Calculations with MS-B86bl, run in VASP, provide the lattice parameter a and band gap of the 8 crystals of space group P6_3mc listed below. Mean atomic masses are fixed by the chemical formula and therefore require no calculation.

```
crystal   a (Å)  mean atomic mass (u)  band gap (eV)
TaNiGe   4.0845                 104.1           0.00
HfNiGe   4.0629                 103.3           0.00
NbNiGe   4.0829                  74.7           0.00
ZrNiGe   4.0835                  74.2           0.00
YInCO    3.6193                  57.9           1.25
YGaCO    3.4834                  46.7           1.82
YScCO    3.5615                  40.5           1.54
YAlCO    3.4526                  36.0           1.60
```

As a rule, those crystals whose band gap is larger have a lattice parameter a that is smaller. Not every pair follows the trend. YGaCO, whose band gap is larger than that of YAlCO (1.82 eV versus 1.60 eV), has a lattice parameter a of 3.4834 Å, which is larger than the 3.4526 Å found for YAlCO.